**Crystals of space group P-3m1 that contain nickel: volume per atom, formation energy and density of states near the Fermi level**

The table below lists the volume per atom, formation energy and density of states near the Fermi level of 6 crystals of space group P-3m1 that contain nickel, all calculated with LDA in GPAW. Expect the LDA densities to be slightly high, since the volumes usually come out slightly small.

\begin{tabular}{lrrr}
\hline
crystal & volume per atom (Å³) & formation energy (eV/atom) & DOS within 0.2 eV of the Fermi level (states/eV per atom) \\
\hline
Al6Co2Ni & 14.4 & -0.38 & 0.587 \\
Al3Ni2Rh & 12.0 & -0.79 & 0.532 \\
Co2NiSn6 & 18.6 & -0.20 & 0.369 \\
Co2NiGe6 & 14.3 & -0.26 & 0.295 \\
Co2NiSi6 & 12.4 & -0.59 & 0.215 \\
Al3NiCu2 & 12.0 & -0.39 & 0.196 \\
\hline
\end{tabular}

Where the formation energy is higher, the volume per atom is mostly larger as well, though not in every case. It does not hold for Co2NiGe6 against Al6Co2Ni: formation energy -0.26 eV/atom against -0.38 eV/atom, but volume per atom 14.3 Å³ against 14.4 Å³, so the volume per atom of Co2NiGe6 is smaller.